# Crystals that contain lutetium: electronic permittivity, static permittivity, density and mean nearest-neighbour distance

This covers 8 crystals that contain lutetium. The electronic permittivity, static permittivity, density and mean nearest-neighbour distance in the table were all obtained from r2SCAN calculations in the unnamed plane-wave code.

| crystal | structure | electronic relative permittivity | static relative permittivity | density (g/cm³) | mean nearest-neighbour distance (Å) |
|---|---|---|---|---|---|
| Lu2Si2O7 | C2/m | 3.1 | 8.5 | 6.24 | 1.73 |
| LuScAs2O8 | I-4m2 | 3.6 | 11.6 | 5.71 | 1.77 |
| LuVO4 | I4_1/amd | 4.1 | 11.6 | 6.29 | 1.80 |
| Lu2O3 | R-3c | 4.0 | 14.3 | 9.72 | 2.18 |
| Lu4S5O | C2 | 5.7 | 17.6 | 6.72 | 2.46 |
| LuTaO4 | P2/c | 4.4 | 18.1 | 9.77 | 1.97 |
| Lu2O3 | P-3m1 | 4.2 | 19.6 | 10.42 | 2.22 |
| LuYAl2O6 | Imm2 | 3.9 | 26.2 | 6.86 | 1.95 |

The highest static permittivity here belongs to LuYAl2O6, at 26.2. The lowest static permittivity belongs to Lu2Si2O7, at 8.5. Broadly, the crystals with a higher density are the ones with a higher static permittivity, though there are exceptions. One exception is LuTaO4 compared with LuYAl2O6: the density of LuTaO4 is higher (9.77 g/cm³ against 6.86 g/cm³), but its static permittivity is lower, at 18.1 against 26.2.